Calculations with PBEsol, run in the unnamed code, provide the volume per atom and minimum optical phonon frequency of the 8 crystals that contain aluminium below.

| crystal | structure | volume per atom (Å³) | min. optical phonon at Γ (cm⁻¹) |
|---|---|---|---|
| Al2Ni9Ge | P4/mmm | 10.92 | 111.48 |
| AlIrO4 | I4_1md | 9.72 | 179.81 |
| AlRu2Mo | Heusler | 13.87 | 149.12 |
| AlInBi2 | R-3m | 27.75 | 55.19 |
| Sc4Al3N7 | C2/m | 10.00 | 182.33 |
| AlGaIn2As4 | P-4m2 | 25.31 | 48.77 |
| AlIrWMo | Pmmm | 14.66 | 66.86 |
| YAlIn2O6 | R3 | 11.76 | 137.31 |

At 27.75 Å³, the volume per atom of AlInBi2 is the largest in the table. The smallest volume per atom belongs to AlIrO4, with 9.72 Å³. The table shows a tendency for the minimum optical phonon frequency to be lower when the volume per atom is larger. AlRu2Mo runs against this trend. Its volume per atom is larger than that of Al2Ni9Ge (13.87 Å³ against 10.92 Å³), yet its minimum optical phonon frequency is higher (149.12 cm⁻¹ against 111.48 cm⁻¹). Among the crystals that contain indium, 3 in number, the volume per atom averages 21.61 Å³. Among the rest it averages 11.83 Å³.